Using VASP 6.6.1 with PBEsol, maximum zone-centre phonon frequency without LO shift and density of states near the Fermi level were calculated for 15 crystals of space group R3m that contain arsenic. The table gives the results.

```
crystal   max. phonon at Γ, no LO shift (cm⁻¹)  DOS within 0.2 eV of the Fermi level (states/eV per atom)
SbAs                                     170.7                                                      0.073
In2SbAs                                  202.8                                                      0.035
GaInSbAs                                 240.1                                                      0.110
Ga5Sb4As                                 247.0                                                      0.028
GaSbAs2                                  267.8                                                      0.214
CdSnAsP                                  278.6                                                      0.236
CuGeAsSe                                 279.3                                                      0.167
AlInSbAs                                 343.1                                                      0.446
TiNbAsC                                  605.5                                                      0.372
InBAs2                                   621.5                                                      0.129
InBAsP                                   707.0                                                      0.297
GaBAsP                                   711.3                                                      0.071
AlBAsN                                   862.7                                                      0.148
InBAsN                                   944.8                                                      0.039
B2AsN                                    974.9                                                      0.058
```

The density of states near the Fermi level ranges from 0.028 states/eV per atom for Ga5Sb4As to 0.446 states/eV per atom for AlInSbAs. For these entries, maximum zone-centre phonon frequency without LO shift and density of states near the Fermi level appear unrelated. Compare InBAsP and GaBAsP. Their maximum zone-centre phonon frequencies without LO shift almost match (707.0 cm⁻¹, 711.3 cm⁻¹), while their densities of states near the Fermi level differ clearly (0.297 states/eV per atom, 0.071 states/eV per atom).